Listed are 10 zirconium-doped crystals with their distance to the site's neighbours, change in volume per atom and substitution energy, as calculated by SevenNet-l3i5 in SevenNet.

| crystal | crystal structure | defect | mean distance to neighbours (Å) | change in volume (%) | substitution energy (eV) |
|---|---|---|---|---|---|
| YSb | zinc blende | Zr-doped, cell of 32 atoms | 2.76 | -4.8 | 0.711 |
| LaAlO3 | R-3c | Zr-doped, cell of 40 atoms | 2.63 | -1.3 | 2.947 |
| Hf2Ge | I4/mcm | Zr-doped, cell of 24 atoms | 3.22 | 0.2 | -0.118 |
| Hf2TiN3 | I4/mmm | Zr-doped, cell of 30 atoms | 2.27 | 0.3 | 0.265 |
| HfFe2 | cubic Laves | Zr-doped, cell of 24 atoms | 2.94 | 0.3 | 0.206 |
| InAlN2 | I-42d | Zr-doped, cell of 32 atoms | 2.12 | 0.4 | -2.537 |
| ScN | rock salt | Zr-doped, cell of 32 atoms | 2.25 | 0.7 | -0.005 |
| GdTaO4 | P2/c | Zr-doped, cell of 24 atoms | 2.14 | 1.1 | 1.110 |
| TiTa2C3 | I4/mmm | Zr-doped, cell of 30 atoms | 2.29 | 1.6 | 0.280 |
| LiTiO2 | I4_1/amd | Zr-doped, cell of 32 atoms | 2.13 | 3.4 | 0.183 |

The highest substitution energy in the table is found for Zr-doped LaAlO3 (2.947 eV), the lowest for Zr-doped InAlN2 (-2.537 eV). The substitution energy and the change in volume per atom do not appear to be related in any clear way here.

The defects are neutral, and their energies are given for atoms exchanged with the pure elements.